### Net spin moment per atom and degree of spin polarisation near the Fermi level of crystals of three elements

The table below gives the calculated net spin moment per atom and degree of spin polarisation near the Fermi level of 6 crystals of three elements, obtained with PBE in SIESTA. Before the calculations, the structures were relaxed using PBE+D3(BJ).

```
crystal         net moment per atom (μB)  degree of spin polarisation (%)
HfVS4 (P2/m)                       0.170                             88.8
VSnSe4 (P2/m)                      0.153                             53.2
HfVS4 (C2/m)                       0.168                             88.5
VInSe4 (P2/m)                      0.093                             35.8
VSnSe4 (P-3m1)                     0.187                             70.3
VWS4 (P-6m2)                       0.128                             41.2
```

The highest degree of spin polarisation near the Fermi level belongs to HfVS4 (P2/m) (88.8 %), the lowest degree of spin polarisation near the Fermi level to VInSe4 (35.8 %). The degree of spin polarisation near the Fermi level generally follows the net spin moment per atom: where one is larger, the other is usually higher.

Not every pair fits. VSnSe4 (P-3m1) has a net spin moment per atom of 0.187 μB and HfVS4 (P2/m) one of 0.170 μB, yet the degree of spin polarisation near the Fermi level of VSnSe4 (P-3m1) (70.3 %) is lower than that of HfVS4 (P2/m) (88.8 %). The 3 crystals that contain sulfur have a mean degree of spin polarisation near the Fermi level of 72.8 %, against 53.1 % for the rest.